Using tblite at the GFN1-xTB level, the change in volume per atom and distance to the site's neighbours were computed for 6 sulfur-doped crystals that contain phosphorus, and the table below reports them.

```
crystal      crystal structure                                                               defect  change in volume (%)  mean distance to neighbours (Å)
Al5GaP6                   C222                                            S-doped, cell of 24 atoms                  1.91                           2.4388
Al4Ga4As5P3                 Pm                                            S-doped, cell of 32 atoms                  1.47                           2.4620
Al2Ga3As2P3                 Cm                                            S-doped, cell of 30 atoms                  1.37                           2.4333
Al2AsP                     R3m  S-doped, +1.5% biaxial strain in the (0001) plane, cell of 28 atoms                  0.42                           2.4420
In4As3P                    R3m                                            S-doped, cell of 32 atoms                  0.40                           2.6063
In2AsP                    P3m1                                            S-doped, cell of 36 atoms                  0.25                           2.5985
```

- Comparing the columns shows that a smaller distance to the site's neighbours mostly accompanies a larger change in volume per atom, even if the pattern has exceptions.
- The comparison between S-doped Al5GaP6 and S-doped Al2Ga3As2P3 departs from this pattern, since S-doped Al5GaP6 has the larger change in volume per atom, 1.91 % against 1.37 %, while its distance to the site's neighbours is larger, 2.4388 Å against 2.4333 Å.
- For the 3 entries that contain gallium, the change in volume per atom averages 1.58 %, compared with 0.36 % for all other entries.